**A look at change in volume per atom, substitution energy and distance to the site's neighbours across point defects in crystals that contain silicon**

So what's in the table: 14 point defects in crystals that contain silicon, with change in volume per atom, substitution energy and distance to the site's neighbours for each, worked out using r2SCAN in the unnamed plane-wave code.

```
crystal    crystal structure                      defect  change in volume (%)  substitution energy (eV)  mean distance to neighbours (Å)
Y5Si3               P6_3/mcm  Sb-doped, cell of 32 atoms                 0.949                      -0.8                             3.28
HfSi2                   Cmcm  Nb-doped, cell of 30 atoms                -0.836                       0.6                             2.75
ZrTiSi4                 Amm2  Hf-doped, cell of 30 atoms                 1.367                       0.0                             2.74
Sc2AlSi2              P4/mbm  Ge-doped, cell of 30 atoms                 0.120                       1.0                             2.66
NiSi2               fluorite  Zr-doped, cell of 24 atoms                 6.268                       3.0                             2.63
AlCuSiSe4               Ama2  Ag-doped, cell of 42 atoms                 1.493                       0.4                             2.59
Ti6SiGe2               P-62m  As-doped, cell of 54 atoms                 0.081                      -0.7                             2.59
Si9Ge5                   R3m  Sn-doped, cell of 42 atoms                 1.180                       0.6                             2.55
CoSi                   P2_13  Cu-doped, cell of 32 atoms                 0.994                       1.6                             2.54
Si3Ge4                  Imm2   P-doped, cell of 28 atoms                -0.250                       0.6                             2.42
Hf2Ni2Si3               Cmcm  As-doped, cell of 28 atoms                 0.747                       0.8                             2.40
TiCoNiSi6               P3m1  Ru-doped, cell of 36 atoms                 1.637                       0.7                             2.39
Si                   diamond   B-doped, cell of 54 atoms                -1.622                       0.9                             2.09
VSiC2                   P3m1  Ga-doped, cell of 32 atoms                 1.036                       1.4                             2.01
```

The range of change in volume per atom runs from -1.622 % for B-doped Si up to 6.268 % for Zr-doped NiSi2. If you try to line up substitution energy against change in volume per atom here, no pattern really shows up. The defect energies are for neutral defects, with atoms exchanged with the pure elements.